### Computed minimum direct gaps of crystals of three elements

The values of minimum direct gaps below were calculated, not measured. They cover 7 crystals of three elements and were obtained with rev-vdW-DF2 in Quantum ESPRESSO. The geometries used here were relaxed with r2SCAN first. The formula of each crystal fixes its mean atomic mass. The calculations play no part in it.

```
crystal   structure  minimum direct gap (eV)  mean atomic mass (u)
Al5Ga3N8         P1                     3.33                 28.51
CuCN           P6mm                     1.60                 29.85
CdPbSe2      P6_3mc                     1.09                119.39
InTlS2       I4/mcm                     0.87                 95.83
InTlTe2      I4/mcm                     0.73                143.60
InTlSe2      I4/mcm                     0.66                119.29
Pb2SeS         R-3m                     0.39                131.36
```

For the minimum direct gap, Pb2SeS marks the low end of the table and Al5Ga3N8 the high end. As a tendency, a higher mean atomic mass goes with a smaller minimum direct gap. CdPbSe2 and InTlS2 go against the tendency. The mean atomic mass is higher for CdPbSe2, at 119.39 u against 95.83 u. Its minimum direct gap is still larger, at 1.09 eV against 0.87 eV. For the 3 crystals that contain selenium, the mean minimum direct gap is 0.71 eV. For the rest it is 1.63 eV. Along InTlS2 0.87 eV, InTlSe2 0.66 eV, InTlTe2 0.73 eV, only one element changes, going down its group. The minimum direct gap rises at some steps and falls at others.